Films that contain zinc and their ionisation energy and minimum direct gap

The ionisation energy and minimum direct gap of 8 films that contain zinc were computed with vdW-DF-cx in SIESTA 5.4.2. The table collects the results. Before these calculations, the structures were relaxed with PBEsol.

| crystal | crystal structure | film | ionisation energy (eV) | minimum direct gap (eV) |
|---|---|---|---|---|
| NaZnAs(100) | P4/nmm | 4.1 Å | 3.15 | 0.692 |
| MgZnSe2(10-10) | P6_3mc | 3.5 Å | 5.99 | 2.864 |
| MgZn3O4(010) | Cm | 4.9 Å | 5.80 | 2.087 |
| MgZnO2(010) | C2/m | 4.5 Å | 4.04 | 0.292 |
| ZnGeN2(010) | Pna2_1 | 6.4 Å | 5.89 | 1.820 |
| Zn3Hg2SeS4(010) | Imm2 | 7.9 Å | 5.38 | 1.218 |
| MgZn2CdS4(11-20) | R3m | 9.8 Å | 5.92 | 2.529 |
| Zn4CdSe5(100) | I-4m2 | 6.1 Å | 5.52 | 1.990 |

In general, a larger minimum direct gap goes with a higher ionisation energy, with some exceptions. The tendency does not hold for NaZnAs(100) and MgZnO2(010). Although the minimum direct gap of NaZnAs(100) is larger (0.692 eV against 0.292 eV), its ionisation energy is lower (3.15 eV against 4.04 eV). The minimum direct gap is largest for MgZnSe2(10-10) and smallest for MgZnO2(010).